Band gap and volume per atom for a set of crystals of four elements

Here are the band gap and volume per atom I calculated for 6 crystals of four elements, using CAM-B3LYP as implemented in VASP 6.6.1. The column with the mean atomic mass needs no calculation, as it is fixed by the formula.

| crystal | structure | band gap (eV) | volume per atom (Å³) | mean atomic mass (u) |
|---|---|---|---|---|
| AlCd2AgS4 | I-42m | 5.2 | 23.60 | 61.0 |
| ZnCu2GeSe4 | I-42m | 3.4 | 22.30 | 72.6 |
| Al2CuAuSe4 | I-4 | 4.4 | 23.33 | 78.8 |
| MgZrAlIr | F-43m | 3.8 | 16.37 | 83.7 |
| MgZrInIr | F-43m | 3.3 | 17.74 | 105.6 |
| MgZrTlIr | F-43m | 3.2 | 18.12 | 128.0 |

The mean atomic mass tends to move opposite to the volume per atom, in the sense that crystals whose volume per atom is larger mostly have a lower mean atomic mass. Not every pair fits, though. MgZrTlIr has a volume per atom of 18.12 Å³ and MgZrAlIr one of 16.37 Å³, so MgZrTlIr is the one with the larger volume per atom, and still its mean atomic mass of 128.0 u is higher than the 83.7 u of MgZrAlIr. The 3 crystals that contain zirconium have a mean volume per atom of 17.41 Å³, while the others average 23.08 Å³.